# Point defects in crystals that contain nitrogen, calculated outward shift of the neighbours and gap between filled and empty levels

The outward shift of the neighbours and gap between filled and empty levels of 10 point defects in crystals that contain nitrogen in this table come from PBEsol calculations in VASP.

```
crystal    crystal structure                                             defect  mean outward shift of neighbours (Å)  gap between filled and empty levels (eV)
GaAlN2                  R-3m                Ga-on-Al antisite, cell of 32 atoms                                   0.0                                      1.66
ScInN2                  P2/m  Sc-on-In antisite (site 2 of 2), cell of 24 atoms                                   0.0                                      1.22
ScGaN2                  R-3m                Sc-on-Ga antisite, cell of 28 atoms                                   0.0                                      1.09
YSc2InN4                R-3m                In-on-Sc antisite, cell of 32 atoms                                   0.1                                      0.80
MgGeN2                  P3m1                       Mg vacancy, cell of 35 atoms                                   0.0                                      0.14
ScGaIn2N4               P3m1         In vacancy (site 1 of 2), cell of 31 atoms                                   0.2                                      0.00
Mg3H3N                 Pm-3m                        N vacancy, cell of 55 atoms                                   0.0                                      0.00
AlGaIn6N8               P3m1          N vacancy (site 3 of 4), cell of 31 atoms                                   0.0                                      0.00
InN              zinc blende                        N vacancy, cell of 31 atoms                                   0.0                                      0.00
YInN2                   R-3m                        N vacancy, cell of 27 atoms                                   0.0                                      0.00
```

In this table the gap between filled and empty levels and the outward shift of the neighbours show no clear relation.